Listed here are 10 crystals with the rock-salt structure with their effective hole mass and lattice parameter a, all calculated at the rSCAN level using GPAW.

| crystal | hole mass (mₑ) | a (Å) |
|---|---|---|
| AlN | 0.57 | 4.039 |
| LiCl | 1.17 | 5.111 |
| NaCl | 1.35 | 5.604 |
| KH | 1.18 | 5.606 |
| NaBr | 1.04 | 5.944 |
| RbH | 0.98 | 5.980 |
| CsF | 1.95 | 6.008 |
| CsH | 0.72 | 6.363 |
| BaTe | 0.41 | 7.076 |
| RbI | 1.20 | 7.401 |

In this table there is no clear relation between lattice parameter a and effective hole mass. NaBr and CsF are close in lattice parameter a, 5.944 Å against 6.008 Å, but not in effective hole mass, 1.04 mₑ against 1.95 mₑ.